### Table of crystals that contain nitrogen with their mean nearest-neighbour distance and elastic constant C44

The table lists the mean nearest-neighbour distance and elastic constant C44 of 11 crystals that contain nitrogen, calculated with GFN1-xTB in tblite. The mean atomic mass in the table follows from the formula rather than from the calculations.

\begin{tabular}{lrrrr}
\hline
crystal & structure & mean nearest-neighbour distance (Å) & mean atomic mass (u) & C44 (GPa) \\
\hline
B4PN3 & P-43m & 1.67 & 14.5 & 287.8 \\
HfTi5CN5 & P3m1 & 2.09 & 41.7 & 110.2 \\
TiSi5N8 & I-4 & 1.77 & 21.5 & 101.8 \\
Si4GePbN8 & I-4 & 1.79 & 36.0 & 92.6 \\
HfSi4PbN8 & R3m & 1.91 & 43.6 & 86.7 \\
ScGa5N6 & R3 & 1.98 & 39.8 & 32.6 \\
Al8As4P3N & R3m & 2.27 & 38.9 & 26.5 \\
Ga3InAsN3 & P3m1 & 2.11 & 55.1 & 25.0 \\
Ga6As5N & P3m1 & 2.38 & 67.2 & 23.4 \\
In4P3N & R3m & 2.45 & 70.8 & 19.6 \\
In6As3P2N & P31m & 2.45 & 82.5 & 12.6 \\
\hline
\end{tabular}

Of all entries, B4PN3 has the highest elastic constant C44, at 287.8 GPa, and In6As3P2N the lowest elastic constant C44, at 12.6 GPa. When we move to crystals whose elastic constant C44 is higher, the mean nearest-neighbour distance mostly becomes smaller.

The tendency does not hold for HfTi5CN5 and Si4GePbN8. Although HfTi5CN5 has a higher elastic constant C44 (110.2 GPa against 92.6 GPa), its mean nearest-neighbour distance is larger than that of Si4GePbN8 (2.09 Å against 1.79 Å). The mean elastic constant C44 is 21.9 GPa among the 4 crystals that contain arsenic, compared with 104.5 GPa among the others.